The table lists 10 crystals that contain bromine with their volume per atom, effective electron mass and band gap, calculated with PBE+D3(BJ) in VASP.

```
crystal,volume per atom (Å³),electron mass (mₑ),band gap (eV)
CdHg3I5Br3 (Pmm2),37.6,0.2,1.135
As2SeSBr2 (P2_1/m),24.4,0.3,1.162
CdHg3I3Br5 (Pmm2),35.9,0.2,1.183
CdHg3Br8 (Pmm2),33.2,0.3,1.474
Bi2IBrO2 (P4mm),22.7,0.4,1.592
SbSBr (Pnma),26.1,0.4,1.623
Bi3SbS4Br4 (Pm),26.7,0.4,1.750
AgSbBr2F2 (Pmn2_1),21.7,0.4,1.947
BrF3 (Cmc2_1),17.0,1.5,2.061
MgCdBr2Cl2 (Cm),25.8,0.4,3.332
```

The largest band gap belongs to MgCdBr2Cl2, at 3.332 eV. The smallest belongs to CdHg3I5Br3, at 1.135 eV. A larger effective electron mass tends to go with a larger band gap in this table. For As2SeSBr2 and CdHg3I3Br5, the effective electron mass is 0.3 mₑ and 0.2 mₑ, and the band gap is 1.162 eV and 1.183 eV. Here the crystal with the larger effective electron mass has the smaller band gap, against the tendency. Measured band gaps are usually larger than those obtained with PBE+D3(BJ). These results say nothing about whether each crystal can be made. Several exist only as calculated structures.